## Table of Fermi velocity, volume per atom and density of states near the Fermi level for crystals of the CsCl type

The table below gives the Fermi velocity, volume per atom and density of states near the Fermi level of 16 crystals of the CsCl type, calculated with vdW-DF-C09 in SIESTA 5.4.2.

<table>
<tr><th>crystal</th><th>mean Fermi velocity (×10⁵ m/s)</th><th>volume per atom (Å³)</th><th>DOS within 0.2 eV of the Fermi level (states/eV per atom)</th></tr>
<tr><td>CdAg</td><td>14.85</td><td>18.103</td><td>0.25</td></tr>
<tr><td>ZnAg</td><td>14.38</td><td>15.139</td><td>0.24</td></tr>
<tr><td>AgSn</td><td>12.24</td><td>21.619</td><td>0.35</td></tr>
<tr><td>InAg</td><td>12.08</td><td>20.371</td><td>0.39</td></tr>
<tr><td>WMo</td><td>6.44</td><td>15.646</td><td>0.51</td></tr>
<tr><td>MgRh</td><td>6.14</td><td>14.866</td><td>0.60</td></tr>
<tr><td>LaAu</td><td>6.07</td><td>24.975</td><td>0.90</td></tr>
<tr><td>ZrRh</td><td>5.61</td><td>17.326</td><td>0.93</td></tr>
<tr><td>LaCu</td><td>4.83</td><td>22.395</td><td>1.03</td></tr>
<tr><td>LaAg</td><td>4.81</td><td>25.718</td><td>1.06</td></tr>
<tr><td>LaZn</td><td>4.67</td><td>24.878</td><td>0.95</td></tr>
<tr><td>ScAg</td><td>4.54</td><td>19.200</td><td>0.81</td></tr>
<tr><td>RhW</td><td>4.05</td><td>15.009</td><td>1.66</td></tr>
<tr><td>InRh</td><td>3.99</td><td>16.577</td><td>0.58</td></tr>
<tr><td>LiLa</td><td>3.75</td><td>27.654</td><td>1.52</td></tr>
<tr><td>TiRh</td><td>3.57</td><td>14.595</td><td>1.36</td></tr>
</table>

The volume per atom ranges from 14.595 Å³ for TiRh to 27.654 Å³ for LiLa. Across these crystals, the volume per atom and the density of states near the Fermi level vary without any clear relation to each other.

Down the group, the volume per atom does not change monotonically, as the series LaCu 22.395 Å³, LaAg 25.718 Å³, LaAu 24.975 Å³ shows. The volume per atom is 15.139 Å³ for ZnAg and 15.009 Å³ for RhW, practically the same. The density of states near the Fermi level, by contrast, is 0.24 states/eV per atom and 1.66 states/eV per atom respectively.